# Calculated distance to the site's neighbours and change in volume per atom of point defects in crystals that contain iridium

Below, 11 point defects in crystals that contain iridium are listed together with their distance to the site's neighbours and change in volume per atom. All values were obtained from calculations with r2SCAN in the unnamed code.

| crystal | crystal structure | defect | mean distance to neighbours (Å) | change in volume (%) |
|---|---|---|---|---|
| TiIrO4 | Cmmm | 12.5% N | 1.9710 | 0.91 |
| IrWO5 | Amm2 | Nb-doped, cell of 28 atoms | 1.9834 | 0.72 |
| AlIr | CsCl type | 6.25% Ge | 2.5827 | 0.48 |
| Cr3Co3Ir2 | P-6m2 | Mo-doped, cell of 24 atoms | 2.5885 | 2.18 |
| NiPtIr2Si4 | Pm | Sb-doped, cell of 32 atoms | 2.6595 | 2.22 |
| V3Ir | Pm-3n | 12.5% Pt | 2.6785 | 0.24 |
| IrSn2 | fluorite | 6.25% Ge | 2.6802 | -1.41 |
| PtIrMo6 | Pm-3 | Ni-doped, cell of 32 atoms | 2.7155 | -0.91 |
| IrSnSe | P2_1/c | Bi-doped, cell of 36 atoms | 2.7253 | 0.71 |
| Al4NiPtIrRu | Pmmm | Au-doped, cell of 32 atoms | 2.8184 | 0.73 |
| Sc4Zn2CuIr | R-3m | Ca-doped, cell of 32 atoms | 2.9491 | 1.30 |

No clear relation between the distance to the site's neighbours and the change in volume per atom is apparent in this table. Nearly equal distance to the site's neighbours (2.6595 Å for Sb-doped NiPtIr2Si4, 2.6785 Å for V3Ir with 12.5% Pt) does not imply similar change in volume per atom here, as the values of 2.22 % and 0.24 % show.